### Change in volume per atom and distance to the site's neighbours for a set of point defects in crystals that contain indium

The table lists the change in volume per atom and distance to the site's neighbours of 14 point defects in crystals that contain indium. All values were calculated with PBEsol in the unnamed plane-wave code.

```json
[
  {"crystal": "GaIn3GeTe5", "crystal structure": "Imm2", "defect": "P-doped, cell of 30 atoms", "change in volume (%)": -2.191, "mean distance to neighbours (Å)": 2.6807},
  {"crystal": "InAs", "crystal structure": "I-4m2", "defect": "25% Cd, −3% biaxial strain in the (001) plane", "change in volume (%)": -0.070, "mean distance to neighbours (Å)": 2.5995},
  {"crystal": "GaIn2P3", "crystal structure": "P3m1", "defect": "4.17% Si", "change in volume (%)": 0.212, "mean distance to neighbours (Å)": 2.4585},
  {"crystal": "AlIn5As6", "crystal structure": "Cm", "defect": "Mg-doped, cell of 48 atoms", "change in volume (%)": -0.592, "mean distance to neighbours (Å)": 2.5739},
  {"crystal": "In2CuAsSe2", "crystal structure": "I-4m2", "defect": "Sb-doped, cell of 30 atoms", "change in volume (%)": 1.333, "mean distance to neighbours (Å)": 2.6469},
  {"crystal": "LuTa2InO8", "crystal structure": "P2", "defect": "Sc-doped, cell of 48 atoms", "change in volume (%)": -0.826, "mean distance to neighbours (Å)": 2.1274},
  {"crystal": "In3Pd2", "crystal structure": "P-3m1", "defect": "Pb-doped, cell of 30 atoms", "change in volume (%)": 0.940, "mean distance to neighbours (Å)": 2.7934},
  {"crystal": "In6SbAsP4", "crystal structure": "C222", "defect": "Sn-doped, cell of 24 atoms", "change in volume (%)": 1.166, "mean distance to neighbours (Å)": 2.6648},
  {"crystal": "GaInSb2", "crystal structure": "C2", "defect": "8.33% Se", "change in volume (%)": -0.123, "mean distance to neighbours (Å)": 2.6930},
  {"crystal": "NbInO4", "crystal structure": "P2/c", "defect": "Pb-doped, cell of 24 atoms", "change in volume (%)": 2.566, "mean distance to neighbours (Å)": 2.2995},
  {"crystal": "Ga3In3SbAs5", "crystal structure": "P3m1", "defect": "Te-doped, cell of 48 atoms", "change in volume (%)": 1.698, "mean distance to neighbours (Å)": 2.7903},
  {"crystal": "GaInCuAgTe4", "crystal structure": "I-4", "defect": "20% Hg", "change in volume (%)": 0.630, "mean distance to neighbours (Å)": 2.7876},
  {"crystal": "In3AgP2Te2", "crystal structure": "P-4m2", "defect": "25% Ge", "change in volume (%)": 0.996, "mean distance to neighbours (Å)": 2.5947},
  {"crystal": "GaIn3As4", "crystal structure": "R3m", "defect": "Sb-doped, cell of 32 atoms", "change in volume (%)": 1.461, "mean distance to neighbours (Å)": 2.6985}
]
```

No clear link between change in volume per atom and distance to the site's neighbours appears here.